**Crystals of space group I-42d and their calculated minimum direct gaps**

Using VASP 6.6.1 with mBJ, we computed the minimum direct gaps of 9 crystals of space group I-42d, and the table reports the results. The calculations start from structures that had been relaxed with PBE. The mean atomic mass in the table is not a result of the calculations but follows directly from the formula.

| crystal | minimum direct gap (eV) | mean atomic mass (u) |
|---|---|---|
| SiO2 | 8.84 | 20.03 |
| ZrSi2N4 | 3.78 | 29.06 |
| SiS2 | 4.23 | 30.74 |
| LiAgF2 | 3.88 | 38.20 |
| InAlN2 | 2.29 | 42.45 |
| Si2PbN4 | 1.64 | 45.63 |
| SiSe2 | 3.13 | 62.01 |
| GaCuSe2 | 0.83 | 72.80 |
| GaCuTe2 | 0.88 | 97.12 |

- A larger minimum direct gap is mostly accompanied by a lower mean atomic mass in this set, though not in every case.
- Compared with ZrSi2N4, SiS2 has a larger minimum direct gap (4.23 eV versus 3.78 eV) but a mean atomic mass that is higher (30.74 u versus 29.06 u), contrary to the general tendency.
- The minimum direct gap falls steadily through the series SiO2 8.84 eV, SiS2 4.23 eV, SiSe2 3.13 eV, in which one element moves down its group.
- Taking only the 5 crystals that contain silicon, the mean minimum direct gap comes to 4.32 eV. Over all other entries it is 1.97 eV.